The table lists maximum gap near the Fermi level and maximum atomic spin moment for 6 point defects in crystals that contain iodine, all calculated with HSEsol in VASP 6.6.1. All structures come from an earlier relaxation with PBEsol, a different method.

| crystal | crystal structure | defect | max. gap near the Fermi level (eV) | max. spin moment of an atom (μB) |
|---|---|---|---|---|
| SrCaAsI | Pmm2 | 12.5% Ag, +1% biaxial strain in the (001) plane | 1.0 | 0.1 |
| BaSrPI | R3m | Ba vacancy, cell of 27 atoms | 1.3 | 0.2 |
| Cd2PI | P3m1 | P vacancy, cell of 35 atoms | 1.4 | 0.0 |
| Sb2S2IBr | – | 16.7% Se, sheet | 1.9 | 0.3 |
| Cs4IClF2 | P4/m | Se-doped, cell of 32 atoms | 2.8 | 0.5 |
| BaIF | P4/nmm | 25% O | 3.8 | 0.6 |

Crystals with a larger maximum gap near the Fermi level mostly have a larger maximum atomic spin moment as well, though not without exceptions. Against the trend, the maximum atomic spin moment of the P vacancy in Cd2PI (0.0 μB) is smaller than that of SrCaAsI with 12.5% Ag (0.1 μB), even though the maximum gap near the Fermi level of the P vacancy in Cd2PI is larger, 1.4 eV against 1.0 eV. With 3.8 eV, BaIF with 25% O has the largest maximum gap near the Fermi level in the table, while SrCaAsI with 12.5% Ag has the smallest, 1.0 eV.